## Mean nearest-neighbour distance, minimum optical phonon frequency, formation energy and Young's modulus for a set of crystals of space group Cm that contain selenium

Listed below are the mean nearest-neighbour distance, minimum optical phonon frequency, formation energy and Young's modulus of 18 crystals of space group Cm that contain selenium. None of the values is taken from experiment: each was calculated with PET-OMat-S+D3(BJ), with UPET 0.3.1 used for the runs.

```json
[
  {"crystal": "AsPTeSe2", "mean nearest-neighbour distance (Å)": 2.51, "min. optical phonon at Γ (cm⁻¹)": 43.7, "formation energy (eV/atom)": -0.020, "Young's modulus (GPa)": 54},
  {"crystal": "Sb4Te3Se2S", "mean nearest-neighbour distance (Å)": 2.88, "min. optical phonon at Γ (cm⁻¹)": 36.7, "formation energy (eV/atom)": -0.196, "Young's modulus (GPa)": 47},
  {"crystal": "Cd5HgTe3Se3", "mean nearest-neighbour distance (Å)": 2.70, "min. optical phonon at Γ (cm⁻¹)": 19.7, "formation energy (eV/atom)": -0.375, "Young's modulus (GPa)": 32},
  {"crystal": "Ga3Te2Se", "mean nearest-neighbour distance (Å)": 2.53, "min. optical phonon at Γ (cm⁻¹)": 37.6, "formation energy (eV/atom)": -0.378, "Young's modulus (GPa)": 35},
  {"crystal": "GaIn5Te3Se3", "mean nearest-neighbour distance (Å)": 2.65, "min. optical phonon at Γ (cm⁻¹)": 30.4, "formation energy (eV/atom)": -0.382, "Young's modulus (GPa)": 34},
  {"crystal": "GaIn5Te2Se4", "mean nearest-neighbour distance (Å)": 2.67, "min. optical phonon at Γ (cm⁻¹)": 33.0, "formation energy (eV/atom)": -0.408, "Young's modulus (GPa)": 37},
  {"crystal": "Ga3In3Te2Se4", "mean nearest-neighbour distance (Å)": 2.56, "min. optical phonon at Γ (cm⁻¹)": 37.1, "formation energy (eV/atom)": -0.430, "Young's modulus (GPa)": 38},
  {"crystal": "Al2TeSe", "mean nearest-neighbour distance (Å)": 2.52, "min. optical phonon at Γ (cm⁻¹)": 40.6, "formation energy (eV/atom)": -0.449, "Young's modulus (GPa)": 40},
  {"crystal": "In8Te2Se3S3", "mean nearest-neighbour distance (Å)": 2.64, "min. optical phonon at Γ (cm⁻¹)": 26.6, "formation energy (eV/atom)": -0.459, "Young's modulus (GPa)": 32},
  {"crystal": "Ga8Te2Se3S3", "mean nearest-neighbour distance (Å)": 2.45, "min. optical phonon at Γ (cm⁻¹)": 40.9, "formation energy (eV/atom)": -0.523, "Young's modulus (GPa)": 40},
  {"crystal": "Ga3InSe4", "mean nearest-neighbour distance (Å)": 2.50, "min. optical phonon at Γ (cm⁻¹)": 48.1, "formation energy (eV/atom)": -0.526, "Young's modulus (GPa)": 44},
  {"crystal": "Ga5InSe6", "mean nearest-neighbour distance (Å)": 2.48, "min. optical phonon at Γ (cm⁻¹)": 47.4, "formation energy (eV/atom)": -0.538, "Young's modulus (GPa)": 45},
  {"crystal": "Ga3Se2S", "mean nearest-neighbour distance (Å)": 2.41, "min. optical phonon at Γ (cm⁻¹)": 56.1, "formation energy (eV/atom)": -0.607, "Young's modulus (GPa)": 50},
  {"crystal": "Al8Te2Se3S3", "mean nearest-neighbour distance (Å)": 2.43, "min. optical phonon at Γ (cm⁻¹)": 22.6, "formation energy (eV/atom)": -0.620, "Young's modulus (GPa)": 33},
  {"crystal": "HfPt2Se5S", "mean nearest-neighbour distance (Å)": 2.51, "min. optical phonon at Γ (cm⁻¹)": 40.9, "formation energy (eV/atom)": -0.704, "Young's modulus (GPa)": 60},
  {"crystal": "MgMnSe2", "mean nearest-neighbour distance (Å)": 2.52, "min. optical phonon at Γ (cm⁻¹)": 43.9, "formation energy (eV/atom)": -0.812, "Young's modulus (GPa)": 37},
  {"crystal": "Sc2BiSbTe2Se4", "mean nearest-neighbour distance (Å)": 2.79, "min. optical phonon at Γ (cm⁻¹)": 46.0, "formation energy (eV/atom)": -0.940, "Young's modulus (GPa)": 61},
  {"crystal": "Hf2Se3S", "mean nearest-neighbour distance (Å)": 2.60, "min. optical phonon at Γ (cm⁻¹)": 57.8, "formation energy (eV/atom)": -1.430, "Young's modulus (GPa)": 66}
]
```

The highest minimum optical phonon frequency in the table is found for Hf2Se3S, at 57.8 cm⁻¹, and the lowest minimum optical phonon frequency for Cd5HgTe3Se3, at 19.7 cm⁻¹. As a rule, though not without exceptions, the minimum optical phonon frequency is higher for those crystals whose Young's modulus is higher.

An exception to this is found in Sb4Te3Se2S and MgMnSe2. The Young's modulus of Sb4Te3Se2S is higher (47 GPa against 37 GPa), yet its minimum optical phonon frequency is lower, at 36.7 cm⁻¹ compared with 43.9 cm⁻¹. If one element is taken down its group as in Al8Te2Se3S3 22.6 cm⁻¹, Ga8Te2Se3S3 40.9 cm⁻¹, In8Te2Se3S3 26.6 cm⁻¹, the minimum optical phonon frequency is found to go up and down rather than in a single direction. The 12 crystals that contain tellurium have a mean minimum optical phonon frequency of 34.6 cm⁻¹, whereas the mean for the others is 49.0 cm⁻¹.